**Calculated elastic constant C11, elastic constant C44 and elastic constant C12 for crystals that contain gallium**

Listed below are the elastic constant C11, elastic constant C44 and elastic constant C12 of 11 crystals that contain gallium. The values were calculated with SIESTA at the PBEsol+D3 level.

```
crystal           C11 (GPa)  C44 (GPa)  C12 (GPa)
GaAlN2 (P3m1)           368      96.30     137.61
AlGa2As3 (P3m1)         136      36.56      45.05
Ga3AlAs4 (P-43m)        111      54.17      54.10
Ga3InAs4 (P-43m)        104      48.24      53.03
AlGa2Sb3 (P3m1)         102      27.37      34.34
GaAlSb2 (P3m1)           99      23.64      37.16
Ga2TeSe (R3m)            84      11.93      23.69
Ga2TeSe (P-6m2)          81      13.16      22.47
MgGaInSe4 (R3m)          77       5.28      40.56
GaIn3Se4 (P3m1)          72      13.33      26.88
GaIn3Te4 (P3m1)          56      10.03      19.79
```

In most cases, the elastic constant C44 is higher where the elastic constant C11 is higher. An exception is provided by Ga2TeSe (R3m) and GaIn3Se4: Ga2TeSe (R3m) has the higher elastic constant C11 (84 GPa against 72 GPa), yet its elastic constant C44 is lower (11.93 GPa against 13.33 GPa). Among the crystals listed, GaAlN2 exhibits the highest elastic constant C44, at 96.30 GPa, while MgGaInSe4 exhibits the lowest, at 5.28 GPa.